Table of volume per atom and band gap for crystals that contain bromine

For 18 crystals that contain bromine we computed the volume per atom and band gap with PBEsol in SIESTA 5.4.2, and the results are collected in the table.

```
crystal,structure,volume per atom (Å³),band gap (eV)
Sr3Ru2Br2O5,I4/mmm,16.831,0.00
LiBr,CsCl type,21.163,3.06
NaCuBr2,R-3m,21.915,1.44
NiBr3,R-3c,21.976,0.00
NaLi5CdBr8,Immm,22.865,3.31
NaAlBrN,R3m,23.163,0.00
Na3Li3CdBr8,C2/m,24.860,3.39
LuBr2,fluorite,26.032,0.00
CdBr2,fluorite,26.436,0.35
K2PtBr6,Fm-3m,28.709,0.69
BaNa4S2Br2,P4/mmm,31.121,2.15
K2CuPbBr6,Fm-3m,32.109,0.00
K2PdBr4,P4/mmm,32.597,1.09
CaBr2,rutile,32.690,4.35
Cs2CuPbBr6,Fm-3m,32.899,0.00
CsTlBr3,Fm-3m,37.532,0.00
CsBr,CsCl type,37.702,4.52
CsSnIBr2,P4/mmm,40.426,0.00
```

In this table the volume per atom and the band gap show no clear relation to each other.

As a rule, PBEsol underestimates band gaps compared with measurement.